**Table of elastic constant C12, volume per atom and elastic constant C13 for crystals of four elements**

This table records the elastic constant C12, volume per atom and elastic constant C13 calculated for 12 crystals of four elements. UPET was used with PET-OMat-S throughout.

\begin{tabular}{lrrr}
\hline
crystal & C12 (GPa) & volume per atom (Å³) & C13 (GPa) \\
\hline
GeSnSeS (R3m) & 22 & 24.713 & 23.8 \\
Al3Ga2As4P (R3m) & 40 & 23.065 & 31.5 \\
LiFeAsO4 (I-4) & 41 & 13.864 & 47.0 \\
Eu4HgSnS6 (P-3m1) & 45 & 25.392 & 33.6 \\
In8Ni2AgAu (P422) & 52 & 20.833 & 51.2 \\
TiGeSnC (P3m1) & 59 & 19.032 & 65.2 \\
Mn6ZnGeC2 (P4/mmm) & 68 & 11.088 & 59.9 \\
Mg2ZnCdO4 (P3m1) & 80 & 13.395 & 83.8 \\
MgSi2GeN4 (I-4) & 102 & 11.655 & 135.1 \\
Ti2MnSnO6 (R3) & 104 & 11.938 & 60.1 \\
VW2Si3Ge3 (I4mm) & 131 & 14.295 & 87.3 \\
Hf2CrMoN4 (P4mm) & 195 & 10.744 & 122.7 \\
\hline
\end{tabular}

No crystal in the table had a volume per atom above that of Eu4HgSnS6, which was 25.392 Å³, or below that of Hf2CrMoN4, which was 10.744 Å³. Crystals with a larger volume per atom mostly had a lower elastic constant C12.

VW2Si3Ge3 and Mn6ZnGeC2 went against this. With a volume per atom of 14.295 Å³, VW2Si3Ge3 exceeded Mn6ZnGeC2, at 11.088 Å³, yet the elastic constant C12 of VW2Si3Ge3 was 131 GPa and thus higher than the 68 GPa of Mn6ZnGeC2. Splitting the table into the 4 crystals that contain tin and the rest gave mean volumes per atom of 20.269 Å³ and 14.867 Å³.